For 11 point defects in crystals that contain silicon, the maximum shift of a host atom and outward shift of the neighbours come from calculations with Tersoff in LAMMPS 22 Jul 2025. The table collects them.

```
crystal  crystal structure                                                defect  max. shift of a host atom (Å)  mean outward shift of neighbours (Å)
Si3C5                P-43m             C vacancy (next to 4 C), cell of 31 atoms                            0.6                                  0.55
Si7Ge5                  Cm            Si vacancy (site 2 of 7), cell of 35 atoms                            0.3                                  0.19
Si3Ge                 Pmma                          Ge vacancy, cell of 31 atoms                            0.2                                  0.18
Si2Ge                   Cm  Ge vacancy (next to 2 Ge and 2 Si), cell of 23 atoms                            0.2                                  0.12
SiGe7                  R3m            Ge vacancy (site 4 of 7), cell of 31 atoms                            0.1                                  0.09
SiO2                  Ima2                          Si vacancy, cell of 47 atoms                            0.7                                  0.06
Si9Ge                  R3m     Ge-on-Si antisite (site 3 of 9), cell of 30 atoms                            0.0                                  0.03
SiGe3                  R3m                   Ge-on-Si antisite, cell of 28 atoms                            0.0                                  0.03
SiGe                  R-3m                   Si-on-Ge antisite, cell of 52 atoms                            0.0                                 -0.03
Si5C3                   Cm             C vacancy (site 3 of 3), cell of 31 atoms                            1.3                                 -0.19
Si4Ge                  R3m            Si vacancy (site 4 of 8), cell of 39 atoms                            1.2                                 -0.45
```

The 8 crystals that contain germanium have a mean maximum shift of a host atom of 0.2 Å. The others have a mean of 0.9 Å. No clear link between the outward shift of the neighbours and the maximum shift of a host atom appears in these results.